We start from a table of 7 crystals that contain oxygen. For each one it gives the elastic constant C33, bulk modulus and longitudinal speed of sound, as calculated with SevenNet-l3i5 in SevenNet.

```
crystal     structure  C33 (GPa)  bulk modulus (GPa)  longitudinal speed of sound (km/s)
Rb3As5O9         P31m         30               13.73                                 2.5
Li2PbTeO6          R3        180               98.24                                 5.3
BaGa2Si2O8        P-3        109               79.10                                 5.7
La3Al2RuO9     P4/mmm        278              187.43                                 6.4
Ba3Zr2SnO9      P-3m1        259              148.27                                 6.5
YGaO3          P6_3cm        277              155.55                                 6.8
ZrHfSiGeO8        I-4        308              220.42                                 7.1
```

The order by bulk modulus and the order by elastic constant C33 are identical here.